Calculated change in volume per atom and distance to the site's neighbours of point defects in crystals that contain cobalt

The change in volume per atom and distance to the site's neighbours reported here for 7 point defects in crystals that contain cobalt are calculated values. They were obtained with VASP, using LDA.

<table>
<tr><th>crystal</th><th>crystal structure</th><th>defect</th><th>change in volume (%)</th><th>mean distance to neighbours (Å)</th></tr>
<tr><td>MnCo2</td><td>CdI2 type</td><td>Ni-doped, cell of 27 atoms</td><td>-0.1</td><td>2.4040</td></tr>
<tr><td>ScNbCo2Sb2</td><td>R3m</td><td>Hf-doped, cell of 24 atoms</td><td>0.1</td><td>2.7952</td></tr>
<tr><td>Ti3Co3Si2Ge</td><td>P-62m</td><td>16.7% As</td><td>0.4</td><td>2.4882</td></tr>
<tr><td>Fe3CoB2</td><td>Fmm2</td><td>16.7% Mn, +1.6% biaxial strain in the (010) plane</td><td>0.4</td><td>2.4362</td></tr>
<tr><td>Fe3Co</td><td>R-3m</td><td>12.5% Zn</td><td>0.4</td><td>2.4331</td></tr>
<tr><td>Al10CoMo</td><td>R-3</td><td>Pt-doped, cell of 48 atoms</td><td>1.0</td><td>2.7737</td></tr>
<tr><td>Ti4Co7Ge6</td><td>Im-3m</td><td>14.3% Ru</td><td>2.6</td><td>2.4151</td></tr>
</table>

For the crystals in the table, the change in volume per atom gives no clear indication of the distance to the site's neighbours. The largest distance to the site's neighbours in the table is found for Hf-doped ScNbCo2Sb2, at 2.7952 Å, and the smallest for Ni-doped MnCo2, at 2.4040 Å.